Table of minimum optical phonon frequency, maximum zone-centre phonon frequency without LO shift and volume per atom for crystals that contain silver

For 8 crystals that contain silver, the minimum optical phonon frequency, maximum zone-centre phonon frequency without LO shift and volume per atom were calculated with PBEsol, using VASP, and the results are collected in the following table. Of the quantities listed, only the mean atomic mass is obtained from the formula rather than from the calculations.

```
crystal    structure  min. optical phonon at Γ (cm⁻¹)  mean atomic mass (u)  max. phonon at Γ, no LO shift (cm⁻¹)  volume per atom (Å³)
NaAgCl2         R-3m                            86.27                  50.4                                 186.2                  21.0
Li2Ag3        I4/mmm                            78.73                  67.5                                 356.2                  15.4
SrIn2Ag       P4/mmm                            71.20                 106.3                                 136.7                  24.7
Ag2Se         I4/mmm                            70.63                  98.2                                  79.0                  20.8
AlAgS2          R-3m                            68.19                  49.7                                 465.0                  19.3
Ag2Se           Cmcm                            22.32                  98.2                                 228.3                  21.7
Cs2AlAgH6      Fm-3m                           −27.98                  40.7                                1164.5                  14.1
LiAg2         P6/mmm                           −57.44                  74.2                                 241.4                  16.9
```

A tendency can be seen in the table: a larger volume per atom mostly comes with a lower maximum zone-centre phonon frequency without LO shift. Compare Ag2Se (Cmcm) with Ag2Se (I4/mmm). The volume per atom is larger for Ag2Se (Cmcm) (21.7 Å³, against 20.8 Å³), while the maximum zone-centre phonon frequency without LO shift of Ag2Se (Cmcm) is higher (228.3 cm⁻¹, against 79.0 cm⁻¹). The volume per atom ranges from 14.1 Å³ for Cs2AlAgH6 to 24.7 Å³ for SrIn2Ag. Negative entries in the phonon table should be read as imaginary frequencies. A structure that shows one is not stable in the form given.